Maximum gap near the Fermi level, change in volume per atom and substitution energy in point defects in crystals that contain chlorine, calculated values

We tabulate the maximum gap near the Fermi level, change in volume per atom and substitution energy for 12 point defects in crystals that contain chlorine. Every entry was calculated. The method is PBE, and the program is VASP.

| crystal | crystal structure | defect | max. gap near the Fermi level (eV) | change in volume (%) | substitution energy (eV) |
|---|---|---|---|---|---|
| Sr2NCl | R-3m | O-doped, cell of 28 atoms | 1.87 | −1.21 | −2.9 |
| Cs2PbCl6 | Fm-3m | Sb-doped, cell of 36 atoms | 3.33 | −0.94 | −0.4 |
| Cu3TeS3Cl | R3m | Se-doped, +0.8% biaxial strain in the (0001) plane, cell of 32 atoms | 0.55 | −0.22 | 1.4 |
| CsRb3ICl3 | Pm-3m | Te-doped, cell of 32 atoms | 3.41 | 0.19 | 2.7 |
| AgCl | rock salt | S-doped, cell of 32 atoms | 0.83 | 0.96 | 1.2 |
| NaCl | rock salt | Br-doped, cell of 32 atoms | 4.86 | 1.24 | 0.4 |
| Na2HCl | C2/m | Se-doped, +0.5% biaxial strain in the (10-10) plane, cell of 36 atoms | 3.27 | 1.49 | 3.3 |
| Ag3BrCl2 | Immm | Cu-doped, cell of 30 atoms | 0.94 | 2.01 | 0.2 |
| K2NaCl3 | P-3m1 | Hg-doped, cell of 24 atoms | 2.84 | 2.15 | 3.4 |
| CuCl | zinc blende | Te-doped, cell of 32 atoms | 0.62 | 2.53 | 1.1 |
| CoCl2 | I-42d | In-doped, cell of 30 atoms | 0.67 | 4.96 | −0.5 |
| Li2BrCl | P4/mmm | Pb-doped, cell of 32 atoms | 3.11 | 15.58 | 3.7 |

Knowing the change in volume per atom does not help to predict the maximum gap near the Fermi level for these crystals. All defects here carry no charge. The energies refer to exchange of atoms with the pure elements.